# Table of band gaps for crystals of space group Fm-3m that contain nitrogen

We consider 6 crystals of space group Fm-3m that contain nitrogen. Their band gaps were computed in FLEUR at the PBEsol level and are listed below. The structures used here come from an earlier relaxation with r2SCAN. The column for mean atomic mass is taken from the formula alone, not from the calculations.

| crystal | mean atomic mass (u) | band gap (eV) |
|---|---|---|
| Y6Al2N | 66.82 | 0.00 |
| Sr6BiPN2 | 79.37 | 0.39 |
| Sr6BiAsN2 | 83.76 | 0.36 |
| Mg2Sc6N | 36.93 | 0.00 |
| Sr6BiSbN2 | 88.45 | 0.25 |
| Ca6SiGeN2 | 36.92 | 0.00 |

The band gap and the mean atomic mass tend to rise together. Where the band gap is larger, the mean atomic mass is mostly higher too. Compare Sr6BiPN2 and Sr6BiSbN2. The band gap of Sr6BiPN2 is larger, at 0.39 eV against 0.25 eV. Yet its mean atomic mass is lower: 79.37 u against 88.45 u.

We may divide the table into two groups. The 3 crystals that contain strontium have a mean band gap of 0.33 eV. The others have one of 0.00 eV. In the series Sr6BiPN2 0.39 eV, Sr6BiAsN2 0.36 eV, Sr6BiSbN2 0.25 eV, one element is replaced by the next one down its group. With each step, the band gap decreases.